Calculations with PBE, run in CP2K, supply the Fermi velocity and bulk modulus of the 10 crystals that contain gold in the table.

| crystal | structure | mean Fermi velocity (×10⁵ m/s) | bulk modulus (GPa) |
|---|---|---|---|
| Zn3Au | Cu3Au type | 13.2 | 95 |
| AgAu | P4/mmm | 12.0 | 120 |
| Ga2Au | antifluorite | 11.2 | 71 |
| AlGaAu | half-Heusler | 11.1 | 90 |
| InAuSn2 | P-3m1 | 9.0 | 39 |
| CuAuSnBi | P3m1 | 8.0 | 73 |
| AuPt | WC type | 6.5 | 194 |
| YAu | CsCl type | 6.1 | 87 |
| AuPd | P4/mmm | 5.0 | 159 |
| ScAuTe2 | R3m | 2.4 | 11 |

AuPt has the highest bulk modulus in the table, 194 GPa, and ScAuTe2 the lowest, 11 GPa. The Fermi velocity varies from crystal to crystal without any evident link to the bulk modulus.